# Results for crystals of two elements: maximum zone-centre phonon frequency without LO shift, formation energy, minimum optical phonon frequency and mean nearest-neighbour distance

This table gathers calculated values of the maximum zone-centre phonon frequency without LO shift, formation energy, minimum optical phonon frequency and mean nearest-neighbour distance for 13 crystals of two elements. All of them come from PET-MAD-S 1.6 calculations run in UPET.

| crystal | structure | max. phonon at Γ, no LO shift (cm⁻¹) | formation energy (eV/atom) | min. optical phonon at Γ (cm⁻¹) | mean nearest-neighbour distance (Å) |
|---|---|---|---|---|---|
| ZrS2 | P4_2/nmc | 385 | −1.59 | −95 | 2.521 |
| V4N | Pm-3m | 700 | −0.50 | 177 | 2.117 |
| CaAl2 | cubic Laves | 328 | −0.36 | 184 | 2.990 |
| IrW | P4/mmm | 152 | −0.25 | 124 | 2.755 |
| Ge3N4 | P6_3/m | 899 | −0.19 | 106 | 1.832 |
| MgCu2 | cubic Laves | 306 | −0.14 | 106 | 2.601 |
| NbZn | P4/mmm | 243 | −0.13 | 169 | 2.813 |
| Ta3Mo5 | Pmmm | 220 | −0.11 | 83 | 2.749 |
| TaW2 | I4/mmm | 186 | −0.08 | 142 | 2.763 |
| Nb2Mo3 | C2/m | 204 | −0.04 | 124 | 2.756 |
| TaNb3 | Fm-3m | 185 | 0.00 | 111 | 2.871 |
| SiGe5 | P2_1 | 390 | 0.22 | 62 | 2.453 |
| MoC2 | P6_222 | 724 | 1.23 | −648 | 1.924 |

Comparing the columns shows that a lower maximum zone-centre phonon frequency without LO shift mostly accompanies a larger mean nearest-neighbour distance, even if the pattern has exceptions. Not every pair fits the tendency. The mean nearest-neighbour distance of CaAl2 (2.990 Å) is larger than that of IrW (2.755 Å), but the maximum zone-centre phonon frequency without LO shift of CaAl2, 328 cm⁻¹, is higher than the 152 cm⁻¹ found for IrW. Looking at the mean nearest-neighbour distance column, CaAl2 stands at the top with 2.990 Å, whereas Ge3N4, at 1.832 Å, has the smallest mean nearest-neighbour distance of the table. In the phonon table, a negative frequency stands for an imaginary one, which means that the structure is not stable in this form.